## Data on volume per atom and density for crystals of space group Ia-3

Calculations with PET-OMAD-S in UPET supplied the volume per atom and density shown here for 8 crystals of space group Ia-3. Mean atomic mass is not a calculated result but follows from the chemical formula.

| crystal | mean atomic mass (u) | volume per atom (Å³) | density (g/cm³) |
|---|---|---|---|
| C | 12.01 | 5.5 | 3.62 |
| Al2O3 | 20.39 | 8.9 | 3.82 |
| Ga2O3 | 37.49 | 10.0 | 6.21 |
| Sc2O3 | 27.58 | 11.7 | 3.90 |
| In2O3 | 55.53 | 13.2 | 7.01 |
| Y2O3 | 45.16 | 14.6 | 5.12 |
| Si | 28.09 | 18.0 | 2.60 |
| Sn | 118.71 | 31.3 | 6.29 |

In general, a higher mean atomic mass goes with a larger volume per atom in this table. Consider In2O3 and Si. Although the mean atomic mass of In2O3 is higher (55.53 u against 28.09 u), its volume per atom is smaller: 13.2 Å³ against 18.0 Å³. Values of volume per atom range from 5.5 Å³ for C up to 31.3 Å³ for Sn. Along the series Al2O3 8.9 Å³, Ga2O3 10.0 Å³, In2O3 13.2 Å³, only one element changes, moving down its group, and the volume per atom rises at each step.